Table of calculated lattice parameter a, formation energy and density of states near the Fermi level for crystals of space group P3m1 that contain carbon

The following table summarizes the lattice parameter a, formation energy and density of states near the Fermi level calculated for 11 crystals of space group P3m1 that contain carbon, where every calculation used vdW-DF-C09 in SIESTA 5.4.2.

| crystal | a (Å) | formation energy (eV/atom) | DOS within 0.2 eV of the Fermi level (states/eV per atom) |
|---|---|---|---|
| VMoC | 2.960 | -0.40 | 0.483 |
| TaVC | 3.002 | -0.58 | 0.375 |
| NbVC | 3.005 | -0.51 | 0.569 |
| Si2Ge2SnC | 3.211 | 0.28 | 0.275 |
| Si3Ge2Sn2C3 | 3.280 | 0.27 | 0.213 |
| Zr2Ge2SnC | 3.287 | 0.16 | 0.566 |
| Mo3Ge2Sn2C3 | 3.343 | 0.49 | 0.522 |
| Sn3C | 3.467 | 0.54 | 0.532 |
| VBiC2 | 3.484 | 0.83 | 0.484 |
| Ge2SnPb2C | 3.631 | 0.74 | 0.379 |
| Ge2Sn2Pb3C3 | 3.673 | 0.98 | 0.239 |

In general, a higher formation energy goes along with a larger lattice parameter a in this set. Not all pairs follow the trend. For Si2Ge2SnC, the formation energy is higher than for Zr2Ge2SnC (0.28 eV/atom against 0.16 eV/atom), while the lattice parameter a of Si2Ge2SnC (3.211 Å) is smaller than that of Zr2Ge2SnC (3.287 Å). The 4 crystals that contain vanadium have a mean lattice parameter a of 3.113 Å, while the remaining ones average 3.413 Å.